### Calculated density and shear modulus for crystals of space group R-3m

Using the unnamed code and PBE, the density and shear modulus were calculated for 7 crystals of space group R-3m. The results are tabulated below. The mean atomic mass is not a calculated result but follows directly from the chemical formula. Calculations with PBE usually yield slightly larger volumes than measured, and hence slightly lower densities.

| crystal | density (g/cm³) | shear modulus (GPa) | mean atomic mass (u) |
|---|---|---|---|
| In2SbP | 6.34 | 20.6 | 95.59 |
| InAg3O2 | 6.49 | 4.8 | 78.40 |
| As | 5.51 | 27.1 | 74.92 |
| GeSnN2 | 6.86 | 67.7 | 54.84 |
| GeC | 5.57 | 128.0 | 42.32 |
| Zn2Cr3AlS8 | 3.74 | 43.5 | 40.73 |
| Sc5PN4 | 4.08 | 110.9 | 31.18 |

The shear moduli range from 4.8 GPa for InAg3O2 to 128.0 GPa for GeC. A higher shear modulus usually goes with a lower mean atomic mass in this table. One departure concerns In2SbP and InAg3O2. The shear modulus is 20.6 GPa for In2SbP and 4.8 GPa for InAg3O2, while the mean atomic mass is 95.59 u and 78.40 u respectively, so the mean atomic mass of In2SbP is higher despite the higher shear modulus.